Listed here are 19 crystals that contain yttrium together with their minimum direct gaps. The values were computed with PBEsol in GPAW 26.7.0. Before these calculations, the structures were relaxed with PBE, which is not the method used here. Mean atomic masses follow from the formulas alone and are not part of the computed results.

| crystal | minimum direct gap (eV) | mean atomic mass (u) |
|---|---|---|
| LaYSi2O7 (C2) | 4.67 | 36 |
| LaYAl2O6 (I-42m) | 3.59 | 38 |
| YTaO4 (I4_1md) | 3.52 | 56 |
| La2YTaO7 (Cmmm) | 3.32 | 60 |
| LuYSc2O6 (Pm) | 3.21 | 45 |
| Y2Hf2O7 (Fd-3m) | 3.20 | 59 |
| CsYHf2O6 (P4/mmm) | 3.14 | 67 |
| YScO3 (P6_3/mmc) | 3.07 | 36 |
| Y2ScAlO6 (P-6m2) | 3.06 | 35 |
| BaCaYNbO6 (F-43m) | 2.91 | 46 |
| KYTi2O6 (Amm2) | 2.79 | 32 |
| YAl2BiO6 (R32) | 2.57 | 45 |
| Y2GaInO6 (P-6m2) | 2.40 | 46 |
| YScO3 (cubic perovskite) | 2.35 | 36 |
| YScBi2O6 (P3m1) | 1.84 | 65 |
| Y3ZnTlP4 (P-43m) | 1.75 | 73 |
| YTaPb2O6 (P4/mmm) | 1.63 | 78 |
| YScAlN3 (Imm2) | 1.11 | 34 |
| YBiO4 (I4_1/amd) | 0.82 | 60 |

The minimum direct gap does not follow the mean atomic mass in any evident way here. The largest minimum direct gap in the table is that of LaYSi2O7, at 4.67 eV, and the smallest is that of YBiO4, at 0.82 eV.